**Calculated maximum atomic spin moment and gap between filled and empty levels for point defects in crystals that contain gallium**

The table below lists the maximum atomic spin moment and gap between filled and empty levels of 6 point defects in crystals that contain gallium. All values were calculated with PBE in GPAW 26.7.0. These calculations did not relax the structures themselves. The structures had already been relaxed with r2SCAN.

| crystal | crystal structure | defect | max. spin moment of an atom (μB) | gap between filled and empty levels (eV) |
|---|---|---|---|---|
| GaN | wurtzite | Fe-doped, cell of 48 atoms | 3.667 | 1.2 |
| Al2GaF9 | Cmmm | O-doped, cell of 24 atoms | 0.509 | 0.8 |
| Al2GaInN4 | I-4 | Ga vacancy, cell of 39 atoms | 0.217 | 0.2 |
| Ga6Se5S | – | As-doped, sheet, cell of 36 atoms | 0.173 | 0.1 |
| Sc2GaIn2N5 | Cm | C-doped, cell of 30 atoms | 0.139 | 0.0 |
| InGaZnO4 | R3m | Ga vacancy, cell of 27 atoms | 0.262 | 0.0 |

The maximum atomic spin moment spans a range from 0.139 μB for C-doped Sc2GaIn2N5 up to 3.667 μB for Fe-doped GaN. These are the smallest and largest values in the table. Comparing any two crystals in the table, the one with the larger gap between filled and empty levels will usually have the larger maximum atomic spin moment too. This is a general pattern rather than a rule without exceptions. We can see an exception when we compare As-doped Ga6Se5S with the Ga vacancy in InGaZnO4. As-doped Ga6Se5S has the larger gap between filled and empty levels (0.1 eV against 0.0 eV), and yet its maximum atomic spin moment of 0.173 μB is smaller than the 0.262 μB of the Ga vacancy in InGaZnO4.